This table gives volume per atom, static permittivity and minimum direct gap for 6 crystals that contain fluorine. Calculations done in Quantum ESPRESSO at the LDA level.

```
crystal      structure  volume per atom (Å³)  static relative permittivity  minimum direct gap (eV)
H4NF            P6_3mc                 9.561                           3.8                      6.4
CaClF           P4/nmm                15.792                           9.4                      5.3
CsBiF6             R-3                16.591                           5.5                      3.2
Cs2YAgF6         Fm-3m                18.026                          13.0                      3.3
BaClF     half-Heusler                25.200                          13.0                      5.9
CsBr2F          P4/mmm                29.851                          36.0                      1.7
```

CsBr2F has the highest static permittivity in the table, 36.0. H4NF has the lowest, 3.8. Where the volume per atom is larger, the static permittivity is mostly higher as well. CsBiF6 is an exception with respect to CaClF. Its volume per atom is larger (16.591 Å³ against 15.792 Å³), but its static permittivity is lower (5.5 against 9.4).